## Table of volume per atom and lattice parameter c for crystals of space group R3c that contain oxygen

The table below covers 9 crystals of space group R3c that contain oxygen. For each one it gives the volume per atom and lattice parameter c as I computed them with SevenNet-0 in SevenNet 0.13.0.

| crystal | volume per atom (Å³) | c (Å) |
|---|---|---|
| HfCdO3 | 13.10 | 14.53 |
| LaScO3 | 13.81 | 14.27 |
| YFeO3 | 12.12 | 13.87 |
| TiVO3 | 10.86 | 14.09 |
| ZnGeO3 | 9.98 | 13.31 |
| ZrZnO3 | 12.14 | 14.57 |
| ScFeO3 | 11.26 | 14.12 |
| BiFeO3 | 12.94 | 14.10 |
| VIrO3 | 10.77 | 14.09 |

Crystals with a larger volume per atom mostly have a larger lattice parameter c as well, though not in every case. It doesn't hold for every pair. For LaScO3 I get a volume per atom of 13.81 Å³ and a lattice parameter c of 14.27 Å, for ZrZnO3 a volume per atom of 12.14 Å³ and a lattice parameter c of 14.57 Å, so LaScO3 has the larger volume per atom but its lattice parameter c is smaller. ZrZnO3 has the largest lattice parameter c in the table at 14.57 Å, and ZnGeO3 has the smallest lattice parameter c at 13.31 Å.